## Minimum optical phonon frequency and density of crystals of two elements

UPET 0.3.1 calculations at the PET-OMat-S level gave the minimum optical phonon frequency and density of 11 crystals of two elements shown in the table.

```
crystal,min. optical phonon at Γ (cm⁻¹),density (g/cm³)
Ca2C (antifluorite),227.5,2.49
FeAs2 (Pnnm),123.2,7.44
Si11Sn (C2),100.7,2.76
PdRu3 (Cu3Au type),91.0,12.08
CoIr (Pm),84.4,16.14
Ni2Mo (P6_3/mmc),79.7,9.71
Hf2Au (I4/mmm),71.0,14.92
Cu4Pt (R-3m),54.5,11.64
Li3La (Cu3Au type),-47.2,2.45
Li3La (P4/mmm),-65.9,2.45
SnO2 (P6_222),-134.5,3.60
```

Ca2C and Li3La (P4/mmm) have nearly the same density (2.49 g/cm³ and 2.45 g/cm³) but clearly different minimum optical phonon frequencies (227.5 cm⁻¹ and -65.9 cm⁻¹). The values show no clear connection between density and minimum optical phonon frequency. A negative number in the column of phonon frequencies stands for an imaginary frequency. Such a frequency means that this form of the structure is not stable.